# Calculated outward shift of the neighbours, maximum shift of a host atom and defect formation energy of arsenic vacancies

Calculations with SevenNet-0 in SevenNet yielded the outward shift of the neighbours, maximum shift of a host atom and defect formation energy of 10 arsenic vacancies, which are listed below.

```
crystal,crystal structure,defect,mean outward shift of neighbours (Å),max. shift of a host atom (Å),defect formation energy (eV)
CsRb4Ca2As3,I4/mmm,"As vacancy (4-fold site), cell of 29 atoms",0.23,0.24,2.6
YAs,rock salt,"As vacancy, cell of 31 atoms",0.09,0.09,0.1
SrMn2As2,P-3m1,"As vacancy, −1.6% biaxial strain in the (0001) plane, cell of 29 atoms",0.02,0.41,3.1
Nb2AsC,P6_3/mmc,"As vacancy, cell of 31 atoms",-0.01,0.07,1.5
Nb2AsP,Imm2,"As vacancy, +2% biaxial strain in the (001) plane, cell of 35 atoms",-0.03,0.08,2.5
AlAs,Pa-3,"As vacancy, cell of 31 atoms",-0.24,0.86,1.6
Al5SbAs3P,R3m,"As vacancy (site 1 of 3), cell of 69 atoms",-0.45,0.58,3.3
Al4SbAs2P,I-4,"As vacancy (site 2 of 2), cell of 31 atoms",-0.46,0.47,3.0
Al2InSb2As,I-4m2,"As vacancy, cell of 29 atoms",-0.48,0.52,2.9
Al4GaSbAs4,R3m,"As vacancy (site 4 of 4), cell of 29 atoms",-0.51,1.76,2.6
```

Crystals with a larger outward shift of the neighbours tend to have a smaller maximum shift of a host atom. One departure from the trend involves the As vacancy in CsRb4Ca2As3 and the As vacancy in Nb2AsC: the As vacancy in CsRb4Ca2As3 has the larger outward shift of the neighbours of the two (0.23 Å versus −0.01 Å) but the larger maximum shift of a host atom (0.24 Å versus 0.07 Å). The As vacancy in SrMn2As2 and the As vacancy in Nb2AsP likewise do not follow the tendency. With 0.02 Å, the outward shift of the neighbours of the As vacancy in SrMn2As2 is larger than the −0.03 Å of the As vacancy in Nb2AsP, but its maximum shift of a host atom (0.41 Å) is larger than that of the As vacancy in Nb2AsP (0.08 Å). Among the crystals considered, the As vacancy in CsRb4Ca2As3 has the largest outward shift of the neighbours (0.23 Å) and the As vacancy in Al4GaSbAs4 the smallest (−0.51 Å). The mean outward shift of the neighbours is −0.43 Å for the 5 crystals that contain aluminium and 0.06 Å for the rest of the set.

Only neutral defects are treated, and their energies are referenced to the pure elements, with which atoms are exchanged.